Calculated maximum shift of a host atom and outward shift of the neighbours of point defects in crystals that contain indium

Below are 12 point defects in crystals that contain indium with their maximum shift of a host atom and outward shift of the neighbours. All values come from MACE-MPA-0 calculations run in MACE.

```
crystal       crystal structure                                                       defect  max. shift of a host atom (Å)  mean outward shift of neighbours (Å)
AlGa2InO6                    Cm            Al-on-Ga antisite (site 2 of 2), cell of 30 atoms                           0.08                                 -0.07
Ga5InN6                      Cm            In-on-Ga antisite (site 5 of 5), cell of 36 atoms                           0.17                                  0.15
Al2GaIn2As5                 R3m            Al-on-In antisite (site 2 of 2), cell of 30 atoms                           0.17                                 -0.15
Al2InP3                    Imm2   Al-on-P antisite (next to 2 Al and 2 In), cell of 30 atoms                           0.18                                  0.10
Al2In3Sb3As2               Imm2  In-on-Al antisite (next to 2 As and 2 Sb), cell of 30 atoms                           0.18                                  0.16
GaInSe2                       –                   In-on-Ga antisite, sheet, cell of 48 atoms                           0.21                                  0.14
Ga3InSb4                  P-4m2            Sb-on-Ga antisite (site 1 of 2), cell of 32 atoms                           0.22                                  0.20
GaInAsP                      Pm                   Ga vacancy (site 3 of 3), cell of 23 atoms                           0.30                                 -0.15
In4Sb3P                   P-43m                                 In vacancy, cell of 31 atoms                           0.40                                 -0.31
In4AsPO10                    P1                   O vacancy (site 6 of 10), cell of 31 atoms                           0.41                                 -0.20
In4As3P                    P3m1                   As vacancy (site 2 of 3), cell of 31 atoms                           0.59                                 -0.45
InBiSe3                       –                          Bi vacancy, sheet, cell of 19 atoms                           2.04                                  0.43
```

The Bi vacancy in InBiSe3 has the largest maximum shift of a host atom, at 2.04 Å. The Al-on-Ga antisite in AlGa2InO6 has the smallest, at 0.08 Å. Knowing the maximum shift of a host atom of a crystal in this table says little about its outward shift of the neighbours.